SIESTA 5.4.2 calculations at the LDA level were carried out for 10 crystals of three elements, and the resulting minimum direct gaps are tabulated below. The crystal structures were relaxed beforehand with rVV10. Unlike the other values, the mean atomic mass follows from the chemical formula.

| crystal | structure | mean atomic mass (u) | minimum direct gap (eV) |
|---|---|---|---|
| AlB3N4 | Imm2 | 14.43 | 3.0 |
| AlB2N3 | C2/m | 15.10 | 2.9 |
| AlBN2 | Cm | 16.45 | 1.2 |
| AlBN2 | Amm2 | 16.45 | 2.8 |
| AlB5P6 | P-62m | 22.24 | 0.6 |
| AlBP2 | Amm2 | 24.93 | 0.8 |
| AlB5As6 | P-62m | 44.21 | 0.7 |
| WMo3S12 | Pm | 53.53 | 0.9 |
| Cd3Sn5O8 | Cm | 66.17 | 0.6 |
| WMoTe4 | C2/m | 131.70 | 0.9 |

The minimum direct gap is mostly smaller where the mean atomic mass is higher. Against this trend, the minimum direct gap of WMoTe4 (0.9 eV) is larger than that of AlB5P6 (0.6 eV), even though the mean atomic mass of WMoTe4 (131.70 u) is higher than that of AlB5P6 (22.24 u). Averaged over the 4 crystals that contain nitrogen, the minimum direct gap is 2.5 eV. For the other crystals the average is 0.8 eV.